Calculated density and mean nearest-neighbour distance of crystals of four elements

For 17 crystals of four elements, the density and mean nearest-neighbour distance were calculated with PBE, using GPAW, and are collected in the table.

| crystal | structure | density (g/cm³) | mean nearest-neighbour distance (Å) |
|---|---|---|---|
| Zr2HfSnS8 | C2/m | 4.24 | 2.573 |
| Cs2Cu2IBr5 | Fmm2 | 4.39 | 2.724 |
| GePbCO6 | P2 | 4.99 | 1.597 |
| AlInBiP | R3m | 5.37 | 2.531 |
| YTlSeO | Pmm2 | 5.46 | 2.501 |
| MgCdHg2Se4 | Pmm2 | 6.02 | 2.648 |
| LaCoTeO2 | Pmm2 | 6.19 | 2.257 |
| NaIn2TlC2 | P-6m2 | 6.40 | 2.541 |
| CdSn2Te2Se | P3m1 | 6.40 | 3.051 |
| Ba2ZnReO6 | Fm-3m | 7.54 | 2.152 |
| HfVAl2Sb2 | F222 | 7.65 | 2.790 |
| Hf3Nb3Al2C4 | P-3m1 | 8.78 | 2.336 |
| ZrHfNbN3 | P-3m1 | 9.75 | 2.244 |
| CdW6SnSe6 | P-6 | 9.93 | 2.725 |
| ZrHfTaN3 | P-3m1 | 11.86 | 2.241 |
| LuYIr6B4 | P6/mmm | 15.01 | 2.376 |
| Ta2W3CN4 | P3m1 | 15.34 | 2.199 |

No clear relation between the density and the mean nearest-neighbour distance is seen in this table. At the top of the range in density stands Ta2W3CN4 with 15.34 g/cm³. At the bottom stands Zr2HfSnS8 with 4.24 g/cm³.